Table contents: lattice parameter a and lattice parameter b of 6 crystals of space group I2_12_12_1, from rev-vdW-DF2 calculations performed with CP2K 2026.2.

```
crystal   a (Å)   b (Å)
LiGaSeS  5.6505  5.8015
LaZrNO2  5.9032  5.8929
LiInSeS  5.7658  5.9267
InCuTeS  5.9012  5.9497
InAuTeS  6.0935  6.1221
InAgTeS  6.0603  6.3601
```

- The largest lattice parameter b is found for InAgTeS, the smallest lattice parameter b for LiGaSeS.
- Crystals with a larger lattice parameter a tend to have a larger lattice parameter b.
- Compared with LiInSeS, LaZrNO2 has a larger lattice parameter a (5.9032 Å against 5.7658 Å), while its lattice parameter b is smaller (5.8929 Å against 5.9267 Å).
- For InCuTeS 5.9497 Å, InAgTeS 6.3601 Å, InAuTeS 6.1221 Å, where a single element is replaced by its heavier homologue, the lattice parameter b changes direction along the series.
- Crystals that contain tellurium (3 in total) show a mean lattice parameter b of 6.1440 Å, compared with 5.8737 Å for the others.